### Crystals of space group R-3m that contain tellurium: calculated density of states near the Fermi level, density and formation energy

In the table, calculated values of the density of states near the Fermi level, density and formation energy are given for 13 crystals of space group R-3m that contain tellurium. The calculations were performed with VASP at the PBE+D3(BJ) level.

```json
[
  {"crystal": "Ti2PTe2", "DOS within 0.2 eV of the Fermi level (states/eV per atom)": 0.5, "density (g/cm³)": 6.1, "formation energy (eV/atom)": -0.95},
  {"crystal": "Ga2TeSe2", "DOS within 0.2 eV of the Fermi level (states/eV per atom)": 0.3, "density (g/cm³)": 6.1, "formation energy (eV/atom)": -0.35},
  {"crystal": "Sc2Sb2Te3", "DOS within 0.2 eV of the Fermi level (states/eV per atom)": 1.0, "density (g/cm³)": 6.1, "formation energy (eV/atom)": -0.20},
  {"crystal": "Ce2TeI2", "DOS within 0.2 eV of the Fermi level (states/eV per atom)": 2.6, "density (g/cm³)": 6.2, "formation energy (eV/atom)": -1.46},
  {"crystal": "Sc2Te2Se", "DOS within 0.2 eV of the Fermi level (states/eV per atom)": 0.1, "density (g/cm³)": 5.4, "formation energy (eV/atom)": -1.35},
  {"crystal": "Al4Te3", "DOS within 0.2 eV of the Fermi level (states/eV per atom)": 0.4, "density (g/cm³)": 4.9, "formation energy (eV/atom)": -0.09},
  {"crystal": "Al2Bi2Te3", "DOS within 0.2 eV of the Fermi level (states/eV per atom)": 0.3, "density (g/cm³)": 7.1, "formation energy (eV/atom)": -0.23},
  {"crystal": "TaTe2", "DOS within 0.2 eV of the Fermi level (states/eV per atom)": 0.6, "density (g/cm³)": 9.3, "formation energy (eV/atom)": -0.31},
  {"crystal": "Sc4Te3", "DOS within 0.2 eV of the Fermi level (states/eV per atom)": 0.8, "density (g/cm³)": 5.4, "formation energy (eV/atom)": -0.92},
  {"crystal": "In2Bi2Te3", "DOS within 0.2 eV of the Fermi level (states/eV per atom)": 0.4, "density (g/cm³)": 7.8, "formation energy (eV/atom)": -0.20},
  {"crystal": "Ga2Bi2Te3", "DOS within 0.2 eV of the Fermi level (states/eV per atom)": 0.5, "density (g/cm³)": 8.0, "formation energy (eV/atom)": -0.14},
  {"crystal": "Sc2As2Te3", "DOS within 0.2 eV of the Fermi level (states/eV per atom)": 1.1, "density (g/cm³)": 5.8, "formation energy (eV/atom)": -0.11},
  {"crystal": "In2Te2S", "DOS within 0.2 eV of the Fermi level (states/eV per atom)": 0.4, "density (g/cm³)": 6.3, "formation energy (eV/atom)": -0.30}
]
```

The extremes of the density are given by TaTe2 with 9.3 g/cm³ at the upper end and by Al4Te3 with 4.9 g/cm³ at the lower end. No clear relation between the formation energy and the density is apparent in this table.